Listed below are 8 films that contain carbon together with their surface energy, electron affinity and mean nearest-neighbour distance. Each value comes from a calculation with r2SCAN in GPAW 26.7.0.

```
crystal,crystal structure,film,surface energy (J/m²),electron affinity (eV),mean nearest-neighbour distance (Å)
GeC5(11-20),P3m1,5.5 Å,-1.32,4.983,1.49
MgC2(001),I4/mmm,11.2 Å,1.07,4.350,1.57
CaC2(001),I4/mmm,9.5 Å,0.71,4.178,1.69
LiC(100),Immm,10.9 Å,0.56,2.541,1.72
Rb2CO3(10-11),P6_3/mcm,4.1 Å,0.14,0.346,1.80
HfSiC2(11-20),P3m1,5.0 Å,1.83,3.061,1.91
Si3C(11-20),P3m1,6.7 Å,0.75,4.477,1.97
Si2GeC(110),I-42d,8.8 Å,1.64,4.792,2.00
```

At the upper end of the electron affinity values is GeC5(11-20), with 4.983 eV. At the lower end is Rb2CO3(10-11), with 0.346 eV. No consistent pattern links the surface energy to the electron affinity here.